## Films with (110) faces and their calculated maximum atomic spin moment, mean nearest-neighbour distance and work function

Listed here are 11 films with (110) faces together with their maximum atomic spin moment, mean nearest-neighbour distance and work function, which were computed with PBE using VASP 6.6.1.

| crystal | crystal structure | film | max. spin moment of an atom (μB) | mean nearest-neighbour distance (Å) | work function (eV) |
|---|---|---|---|---|---|
| Mn2CdO3(110) | – | 9 Å, Cd at the surface | 4.1 | 2.10 | 4.37 |
| MnCoNi2(110) | Pmmm | 4.1 Å | 3.6 | 2.42 | 4.68 |
| MnZn2Ni3(110) | – | 12 Å, Mn at the surface | 3.8 | 2.50 | 4.46 |
| FeCoB(110) | Fmmm | 7.2 Å | 2.7 | 2.03 | 4.40 |
| MnFeNi2(110) | Pmmm | 4.2 Å | 3.8 | 2.39 | 4.51 |
| HfCo(110) | CsCl type | 6.7 Å | 0.0 | 2.64 | 4.03 |
| FeCo2Si(110) | Heusler | 6.0 Å | 2.9 | 2.39 | 4.80 |
| Co2PdPt(110) | Pmmm | 8.7 Å | 2.0 | 2.54 | 5.05 |
| FePd(110) | P4/mmm | 9.6 Å | 3.1 | 2.61 | 4.55 |
| Ni(110) | fcc | 3.7 Å | 0.8 | 2.35 | 4.43 |
| MnCo3(110) | Pmmm | 6.1 Å | 3.6 | 2.44 | 4.73 |

The values give no clear sign that the mean nearest-neighbour distance depends on the maximum atomic spin moment here. The mean nearest-neighbour distance is largest for HfCo(110), at 2.64 Å, and smallest for FeCoB(110), at 2.03 Å.